Table of crystals that contain gallium with minimum direct gaps

Below are 12 crystals that contain gallium. The columns give their minimum direct gaps. These values come from mBJ calculations in VASP. The geometry of each crystal was first relaxed with PBE. Mean atomic mass is taken from the formula. It is not part of the computed results.

| crystal | minimum direct gap (eV) | mean atomic mass (u) |
|---|---|---|
| GaInCdO4 (R3m) | 2.4 | 51.6 |
| GaAlN2 (P-4m2) | 3.7 | 31.2 |
| ScGaO3 (C2/m) | 5.4 | 32.5 |
| GaAlAs2 (P-4m2) | 1.8 | 61.6 |
| AlGaCu2O4 (P-3m1) | 2.7 | 36.0 |
| Ga3In4BN8 (Pm) | 1.3 | 49.5 |
| ScAl2GaO6 (R3) | 6.1 | 26.5 |
| Sc2GaInO6 (R3) | 5.2 | 37.0 |
| GaIn2N3 (P3m1) | 0.9 | 56.9 |
| GaInS3 (R3c) | 1.5 | 56.1 |
| Ga5As2P3 (I-4m2) | 2.0 | 59.1 |
| Ga2S3 (R-3c) | 1.8 | 47.1 |

Of all crystals here, ScAl2GaO6 has the largest minimum direct gap. Its value is 6.1 eV. The smallest minimum direct gap is that of GaIn2N3, at 0.9 eV. Crystals with a higher mean atomic mass mostly have a smaller minimum direct gap. This is a tendency, not a strict rule. Ga5As2P3 and Ga3In4BN8 go against this tendency. Ga5As2P3 has the higher mean atomic mass, 59.1 u against 49.5 u. Yet its minimum direct gap is larger, 2.0 eV against 1.3 eV. Compare also GaInCdO4 with Ga2S3. The mean atomic mass is higher for GaInCdO4, at 51.6 u against 47.1 u. The minimum direct gap does not follow. For GaInCdO4 it is 2.4 eV, and for Ga2S3 it is 1.8 eV, so it is larger for GaInCdO4. Among the crystals here, 3 contain scandium. For these, the minimum direct gap averages 5.6 eV. For all others it averages 2.0 eV.